Elemental crystals: density of states near the Fermi level and Fermi velocity

This covers 6 elemental crystals. For each one the table gives density of states near the Fermi level and Fermi velocity, calculated with TPSS in VASP 6.6.1. The structures were relaxed with r2SCAN before these calculations.

<table>
<tr><th>crystal</th><th>structure</th><th>DOS within 0.2 eV of the Fermi level (states/eV per atom)</th><th>mean Fermi velocity (×10⁵ m/s)</th></tr>
<tr><td>Si</td><td>I4_1/amd</td><td>0.35</td><td>12.573</td></tr>
<tr><td>In</td><td>I4_1/amd</td><td>0.52</td><td>13.397</td></tr>
<tr><td>Nb</td><td>bcc</td><td>1.52</td><td>5.594</td></tr>
<tr><td>Sb</td><td>I4_1/amd</td><td>0.53</td><td>14.181</td></tr>
<tr><td>Ge</td><td>I4_1/amd</td><td>0.39</td><td>13.587</td></tr>
<tr><td>Al</td><td>I4_1/amd</td><td>0.48</td><td>14.252</td></tr>
</table>

The highest Fermi velocity in the table belongs to Al (14.252 ×10⁵ m/s). The lowest belongs to Nb (5.594 ×10⁵ m/s). Density of states near the Fermi level and Fermi velocity don't seem related here. Neither one tells you much about the other.